Using SevenNet-0 as implemented in SevenNet, the surface energy and mean nearest-neighbour distance of 10 films with (11-20) faces were calculated. The results are shown below.

```
crystal            crystal structure   film  surface energy (J/m²)  mean nearest-neighbour distance (Å)
Al2PN(11-20)                    R-3m  7.8 Å                   0.54                                2.075
GaBAs2(11-20)                    R3m  5.5 Å                   0.40                                2.145
Hf2CN4(11-20)                  P-3m1  7.0 Å                   1.17                                1.686
CoPtO2(11-20)                   R-3m  5.6 Å                   0.59                                1.905
FePd(11-20)                     R-3m  9.5 Å                   1.91                                2.526
Ba2AgAuBi2(11-20)              P-6m2  7.5 Å                   0.39                                3.024
LaAuO2(11-20)                   R-3m  7.8 Å                   0.59                                2.089
Y2O3(11-20)                    P-3m1  5.5 Å                   1.44                                2.203
NiCu(11-20)                     R-3m  7.5 Å                   1.73                                2.409
ScAlN2(11-20)                   P3m1  8.3 Å                   1.21                                1.910
```

No clear connection between the mean nearest-neighbour distance and the surface energy can be seen among these crystals. Of all entries, Hf2CN4(11-20) has the smallest mean nearest-neighbour distance at 1.686 Å, and Ba2AgAuBi2(11-20) the largest at 3.024 Å.